## Calculated net spin moment per atom and mean nearest-neighbour distance for crystals that contain rhenium

The table below lists net spin moment per atom and mean nearest-neighbour distance for 7 crystals that contain rhenium, calculated with rev-vdW-DF2 in VASP. The mean atomic mass column is derived from the formula and was not calculated.

| crystal | structure | net moment per atom (μB) | mean nearest-neighbour distance (Å) | mean atomic mass (u) |
|---|---|---|---|---|
| ReCl6 | R-3 | 0.141 | 2.29 | 57 |
| ReTe2Cl12 | P-1 | 0.200 | 2.36 | 58 |
| PtReSnS6 | P3m1 | 0.093 | 2.46 | 77 |
| ReSnSe2S2 | P3m1 | 0.145 | 2.54 | 88 |
| Re4Te7Se | P3m1 | 0.083 | 2.68 | 143 |
| PtReTe4 | P2/m | 0.102 | 2.69 | 149 |
| ReMoTe4 | P-3m1 | 0.065 | 2.72 | 132 |

Mean nearest-neighbour distance and net spin moment per atom tend to move in opposite directions: where mean nearest-neighbour distance is larger, net spin moment per atom is usually smaller. ReTe2Cl12 and ReCl6 do not fit this pattern. Mean nearest-neighbour distance is larger for ReTe2Cl12 (2.36 Å against 2.29 Å), while its net spin moment per atom is larger (0.200 μB against 0.141 μB). Net spin moment per atom is largest for ReTe2Cl12 (0.200 μB) and smallest for ReMoTe4 (0.065 μB).